# Calculated shear modulus and density for crystals that contain selenium

For 12 crystals that contain selenium, the shear modulus and density were calculated with vdW-DF-cx. The calculations were done in SIESTA. The table shows the results. The mean atomic mass is not a calculated result. It follows directly from the chemical formula.

```json
[
  {"crystal": "PtSe2", "structure": "CdI2 type", "mean atomic mass (u)": 117.67, "shear modulus (GPa)": 33, "density (g/cm³)": 9.39},
  {"crystal": "Cd4Te3Se", "structure": "P-43m", "mean atomic mass (u)": 113.93, "shear modulus (GPa)": 11, "density (g/cm³)": 5.79},
  {"crystal": "PtSeS", "structure": "P3m1", "mean atomic mass (u)": 102.04, "shear modulus (GPa)": 36, "density (g/cm³)": 8.81},
  {"crystal": "InSe", "structure": "R3m", "mean atomic mass (u)": 96.90, "shear modulus (GPa)": 15, "density (g/cm³)": 5.40},
  {"crystal": "Zn4Te3Se", "structure": "P-43m", "mean atomic mass (u)": 90.41, "shear modulus (GPa)": 24, "density (g/cm³)": 5.42},
  {"crystal": "ZrSe2", "structure": "CdI2 type", "mean atomic mass (u)": 83.06, "shear modulus (GPa)": 29, "density (g/cm³)": 5.61},
  {"crystal": "SnSeS", "structure": "P3m1", "mean atomic mass (u)": 76.58, "shear modulus (GPa)": 22, "density (g/cm³)": 5.12},
  {"crystal": "Mg3Te2Se", "structure": "Immm", "mean atomic mass (u)": 67.85, "shear modulus (GPa)": 37, "density (g/cm³)": 4.56},
  {"crystal": "ScCuSe2", "structure": "R-3m", "mean atomic mass (u)": 66.61, "shear modulus (GPa)": 11, "density (g/cm³)": 4.45},
  {"crystal": "SeS", "structure": "C2", "mean atomic mass (u)": 55.52, "shear modulus (GPa)": 19, "density (g/cm³)": 4.09},
  {"crystal": "MgSe", "structure": "zinc blende", "mean atomic mass (u)": 51.64, "shear modulus (GPa)": 15, "density (g/cm³)": 3.17},
  {"crystal": "Al3CuP2Se2", "structure": "P-4m2", "mean atomic mass (u)": 45.55, "shear modulus (GPa)": 33, "density (g/cm³)": 3.51}
]
```

There is no obvious pattern linking the density to the shear modulus in these data.